**The defect formation energy, maximum shift of a host atom and outward shift of the neighbours of point defects in crystals that contain zirconium**

For 16 point defects in crystals that contain zirconium we tabulate the defect formation energy, maximum shift of a host atom and outward shift of the neighbours. These are computed results, obtained with PBE+D3(BJ) using VASP.

| crystal | crystal structure | defect | defect formation energy (eV) | max. shift of a host atom (Å) | mean outward shift of neighbours (Å) |
|---|---|---|---|---|---|
| ZrHfTi2S8 | P2/m | Hf-on-Ti antisite (site 1 of 2), cell of 24 atoms | -0.9 | 0.08 | 0.08 |
| ZrTiSe4 | P2/m | Zr-on-Ti antisite, cell of 24 atoms | -0.7 | 0.10 | 0.09 |
| ZrWSeS3 | P3m1 | S-on-Se antisite, cell of 24 atoms | -0.4 | 0.04 | -0.03 |
| ZrHfTe2Se2 | P3m1 | Zr-on-Hf antisite, cell of 24 atoms | -0.1 | 0.03 | 0.02 |
| ZrSnTe2S2 | P3m1 | Sn-on-Te antisite (next to 3 Sn), cell of 24 atoms | 0.0 | 0.53 | 0.06 |
| ZrTiSe2S2 | P-3m1 | Se vacancy, cell of 23 atoms | 2.8 | 0.20 | 0.19 |
| Zr2SeS3 | P-3m1 | Se vacancy, cell of 35 atoms | 3.0 | 0.34 | 0.32 |
| ZrHf4TeSe9 | P3m1 | Se vacancy (site 5 of 9), cell of 44 atoms | 3.2 | 0.32 | 0.30 |
| ZrTiS4 | P-3m1 | S vacancy (next to 3 Zr), cell of 23 atoms | 3.6 | 0.04 | 0.04 |
| ZrHf2Se6 | P-3m1 | Se vacancy (site 1 of 3), cell of 35 atoms | 3.9 | 0.05 | 0.05 |
| ZrSnSeS3 | P3m1 | S vacancy (site 2 of 3), cell of 23 atoms | 3.9 | 0.08 | 0.07 |
| ZrHfSeS3 | P3m1 | S vacancy (site 2 of 3), cell of 23 atoms | 4.3 | 0.07 | 0.07 |
| ZrSeS | P6_3mc | Se-on-Zr antisite, cell of 24 atoms | 4.7 | 0.21 | 0.08 |
| ZrHf2Se2S4 | C2/m | Se-on-Hf antisite, cell of 27 atoms | 5.2 | 0.09 | 0.00 |
| ZrWS4 | P-6m2 | W vacancy, cell of 23 atoms | 5.9 | 0.11 | 0.09 |
| ZrHf2TiS8 | P2/m | Hf vacancy (site 2 of 2), cell of 23 atoms | 9.2 | 0.04 | -0.02 |

- The outward shift of the neighbours ranges from -0.03 Å for the S-on-Se antisite in ZrWSeS3 up to 0.32 Å for the Se vacancy in Zr2SeS3.
- There is a tendency, rather than a strict rule, for a larger outward shift of the neighbours to accompany a larger maximum shift of a host atom.
- The trend does not hold for the Zr-on-Ti antisite in ZrTiSe4 and the Sn-on-Te antisite in ZrSnTe2S2. Although the outward shift of the neighbours of the Zr-on-Ti antisite in ZrTiSe4 is larger (0.09 Å against 0.06 Å), its maximum shift of a host atom of 0.10 Å is smaller than the 0.53 Å of the Sn-on-Te antisite in ZrSnTe2S2.

The defects are neutral, and their energies refer to atoms exchanged with the pure elements.